Hafnium-doped crystals: density of states near the Fermi level, distance to the site's neighbours and change in volume per atom

The table covers 9 hafnium-doped crystals. Each row gives the density of states near the Fermi level, distance to the site's neighbours and change in volume per atom as calculated with PBEsol in VASP.

<table>
<tr><th>crystal</th><th>crystal structure</th><th>defect</th><th>DOS within 0.4 eV of the Fermi level (states/eV per atom)</th><th>mean distance to neighbours (Å)</th><th>change in volume (%)</th></tr>
<tr><td>SrMg2</td><td>P6_3/mmc</td><td>Hf-doped, cell of 36 atoms</td><td>0.8</td><td>3.6133</td><td>-3.242</td></tr>
<tr><td>Ti5Ge3</td><td>P6_3/mcm</td><td>Hf-doped, cell of 32 atoms</td><td>0.7</td><td>2.6918</td><td>1.292</td></tr>
<tr><td>ZrMo2</td><td>cubic Laves</td><td>Hf-doped, cell of 24 atoms</td><td>0.6</td><td>3.1505</td><td>-0.206</td></tr>
<tr><td>Ti2PbC</td><td>P6_3/mmc</td><td>Hf-doped, cell of 32 atoms</td><td>0.5</td><td>2.2160</td><td>1.058</td></tr>
<tr><td>TiWC</td><td>P3m1</td><td>Hf-doped, cell of 27 atoms</td><td>0.4</td><td>2.1788</td><td>1.432</td></tr>
<tr><td>TiO</td><td>NiAs type</td><td>Hf-doped, cell of 36 atoms</td><td>0.4</td><td>2.1830</td><td>1.357</td></tr>
<tr><td>Zr2TiN3</td><td>P-3m1</td><td>Hf-doped, cell of 24 atoms</td><td>0.3</td><td>2.2022</td><td>1.669</td></tr>
<tr><td>Zr2CN</td><td>R-3m</td><td>Hf-doped, cell of 28 atoms</td><td>0.2</td><td>2.2844</td><td>-0.293</td></tr>
<tr><td>ScN</td><td>rock salt</td><td>Hf-doped, cell of 32 atoms</td><td>0.1</td><td>2.2054</td><td>-0.056</td></tr>
</table>

The change in volume per atom and the distance to the site's neighbours tend to move in opposite directions in this table. Hf-doped Ti5Ge3 and Hf-doped ScN go against this: the change in volume per atom of Hf-doped Ti5Ge3 is larger (1.292 % against -0.056 %), yet its distance to the site's neighbours is larger (2.6918 Å against 2.2054 Å).